Point defects in crystals that contain sodium: calculated maximum atomic spin moment and gap between filled and empty levels

For 6 point defects in crystals that contain sodium, the table lists the maximum atomic spin moment and gap between filled and empty levels as computed with RPBE. I ran all calculations in SIESTA. The structures used here had been relaxed beforehand with PBEsol, a different method.

```
crystal    crystal structure                                      defect  max. spin moment of an atom (μB)  gap between filled and empty levels (eV)
NaInSe2                 R-3m                  As-doped, cell of 28 atoms                             0.296                                     0.000
NaLiNb2O6                 R3                  Cl-doped, cell of 40 atoms                             0.386                                     0.506
NaV3O8                P2_1/m   O vacancy (site 1 of 8), cell of 47 atoms                             0.482                                     0.000
Na2SO4                  Cmcm  Na vacancy (6-fold site), cell of 27 atoms                             0.134                                     0.000
Na4SnO4                  P-1                Sn vacancy, cell of 35 atoms                             0.984                                     0.219
Na2LiN3O6               Imm2   O vacancy (site 1 of 2), cell of 23 atoms                             1.308                                     0.641
```

The maximum atomic spin moment ranges from 0.134 μB for the Na vacancy in Na2SO4 to 1.308 μB for the O vacancy in Na2LiN3O6. I observe a tendency for the maximum atomic spin moment to increase along with the gap between filled and empty levels, with some exceptions. An exception is found for Cl-doped NaLiNb2O6 and the O vacancy in NaV3O8: the gap between filled and empty levels of Cl-doped NaLiNb2O6 is larger (0.506 eV against 0.000 eV), yet its maximum atomic spin moment is smaller (0.386 μB against 0.482 μB).